Calculations with PW91, run in VASP, supply the densities of states near the Fermi level of the 13 crystals that contain tin in the table. Before these calculations, the crystal structures had been relaxed with PBE. Unlike the other columns, the mean atomic mass needs no calculation, since the formula fixes it.

| crystal | mean atomic mass (u) | DOS within 0.2 eV of the Fermi level (states/eV per atom) |
|---|---|---|
| Nb3V3GeSn (Pmm2) | 78 | 1.358 |
| TaGeSnC (Pmm2) | 96 | 0.570 |
| Ge3Sn4 (C2/m) | 99 | 0.467 |
| In4Sn (C2/m) | 116 | 0.455 |
| Ni3Sn4 (C2/m) | 93 | 0.436 |
| Y2CuSnS6 (P-6m2) | 55 | 0.373 |
| TaSnPbC (Pmm2) | 130 | 0.343 |
| In3Cu2Au2Sn (Pmm2) | 123 | 0.332 |
| Y2NiSnS6 (P-6m2) | 55 | 0.318 |
| Sr2NbSnO6 (P4/mmm) | 48 | 0.278 |
| In2SnTe2S2 (I-4m2) | 95 | 0.264 |
| Ge2SnPb2C (P3m1) | 115 | 0.232 |
| Ge7Sn (Cm) | 78 | 0.045 |

Of all entries, Nb3V3GeSn shows the highest density of states near the Fermi level (1.358 states/eV per atom), while Ge7Sn shows the lowest (0.045 states/eV per atom). The density of states near the Fermi level and the mean atomic mass show no clear relation in this table.